Calculated band gap and bulk modulus for crystals of space group I-4m2 that contain tin

This entry covers 8 crystals of space group I-4m2 that contain tin. Their band gap and bulk modulus come from PBE calculations run in the unnamed code.

```
crystal    band gap (eV)  bulk modulus (GPa)
Si4Ge5Sn            0.28                  67
Si9Sn               0.30                  81
GeSn3C2             0.00                  83
Ce2SiSnO8           1.36                 139
TiSnO4              2.34                 165
Si4SnC5             1.14                 192
Hf2SiSnO8           3.37                 193
HfSi2SnO8           2.62                 195
```

The largest band gap belongs to Hf2SiSnO8, and the smallest to GeSn3C2. In general, where the band gap is larger, the bulk modulus is higher too, with some exceptions. Si4Ge5Sn does not fit this tendency. Its band gap is larger than that of GeSn3C2 (0.28 eV against 0.00 eV), yet its bulk modulus is lower (67 GPa against 83 GPa). Averaged over the 4 crystals that contain oxygen, the band gap is 2.42 eV. For the rest it is 0.43 eV.